This table gives the formation energy, elastic constant C11 and maximum zone-centre phonon frequency without LO shift of 13 crystals of four elements, as obtained from PET-OMAD-S calculations carried out in UPET.

```
crystal      structure  formation energy (eV/atom)  C11 (GPa)  max. phonon at Γ, no LO shift (cm⁻¹)
Ba2Hf2P3Cl3      P-6m2                      -1.406         40                                314.54
ZnHgAsBr           R3m                      -0.261         67                                250.93
Zn2CdHgTe4         R3m                      -0.311         68                                184.41
CdPb2SeS2        P-3m1                      -0.527         83                                224.99
Pt2PbTeS2        P-4m2                      -0.257         84                                442.60
MgCd4SeS4        I-4m2                      -0.773         84                                347.57
AlGa2Sb2P         P3m1                      -0.148         97                                339.41
Li4Au2SnPb         R3m                      -0.481        101                                337.02
B3SbAs2N2         P3m1                       0.209        143                                948.02
SiGePbC            R3m                       0.596        143                                723.99
Y6AlPbC2        P4/mmm                      -0.571        181                                504.50
Ti4AlInC2        P-6m2                      -0.758        269                                656.99
LuYGaN3           P3m1                      -1.166        289                                572.67
```

For these crystals, the maximum zone-centre phonon frequency without LO shift and the formation energy appear to vary independently of each other. The formation energy is highest for SiGePbC (0.596 eV/atom) and lowest for Ba2Hf2P3Cl3 (-1.406 eV/atom).